Calculated band gap, ionisation energy and electron affinity of films that contain boron

We calculated the band gap, ionisation energy and electron affinity of 8 films that contain boron with r2SCAN+rVV10 in VASP 6.6.1 and give the results in the table. All structures used here come from an earlier relaxation with r2SCAN.

```
crystal        crystal structure    film  band gap (eV)  ionisation energy (eV)  electron affinity (eV)
BN(110)              zinc blende  15.3 Å           3.10                   6.946                    3.84
AlBN2(11-20)                P3m1   7.1 Å           2.91                   5.179                    2.26
GaBN2(11-20)                P3m1   7.2 Å           2.37                   5.440                    3.07
TlBS3(010)                P2_1/c  17.6 Å           2.11                   4.937                    2.83
InBP2(11-20)                 R3m   3.6 Å           1.41                   5.542                    4.13
BP(110)              zinc blende  19.2 Å           0.60                   5.698                    5.10
AlBSb2(11-20)                R3m   8.0 Å           0.58                   4.972                    4.40
AlBSbN(11-20)               P3m1   5.1 Å           0.28                   4.642                    4.36
```

The band gap ranges from 0.28 eV for AlBSbN(11-20) up to 3.10 eV for BN(110). Sorting by band gap roughly sorts by electron affinity as well, but in the opposite direction.

One case against the tendency: BN(110) has a band gap of 3.10 eV and TlBS3(010) one of 2.11 eV, but the electron affinity of BN(110) (3.84 eV) is larger than that of TlBS3(010) (2.83 eV). Taking only the 4 crystals that contain nitrogen, the mean band gap comes to 2.17 eV, against 1.17 eV for the remaining ones.